## Comparing density and formation energy across crystals that contain titanium

Here we look at 13 crystals that contain titanium. For each one the table gives density and formation energy, calculated with rev-vdW-DF2 using VASP.

| crystal | density (g/cm³) | formation energy (eV/atom) |
|---|---|---|
| ZrTiSe4 (P-3m1) | 5.442 | -1.239 |
| Ti2Mo2Te7Se (P3m1) | 6.848 | -0.479 |
| TiPbBr6 (P312) | 4.653 | -1.320 |
| TiMoTeSe3 (P2_1/m) | 6.371 | -0.799 |
| TiZn2GeO6 (R3) | 5.735 | -2.128 |
| TiWTe3S (P-3m1) | 7.350 | -0.524 |
| ZrTi2SnS8 (P2) | 3.725 | -1.232 |
| Ti4GeC2 (R3m) | 4.627 | -0.329 |
| Ti2W2Te7Se (P3m1) | 7.776 | -0.355 |
| TiSn4Se2S8 (P3m1) | 4.531 | -0.636 |
| Ti2Sn2Se3S5 (Pm) | 4.527 | -0.830 |
| TiPtTe4 (P2/m) | 7.822 | -0.448 |
| PbTiO3 (Amm2) | 8.050 | -2.546 |

The formation energy is highest for Ti4GeC2 (-0.329 eV/atom) and lowest for PbTiO3 (-2.546 eV/atom). The formation energy does not follow the density in any obvious way. Neither one rises or falls with the other across the table. Although TiPbBr6 and Ti4GeC2 agree closely in density (4.653 g/cm³ against 4.627 g/cm³), they differ clearly in formation energy. The values are -1.320 eV/atom and -0.329 eV/atom.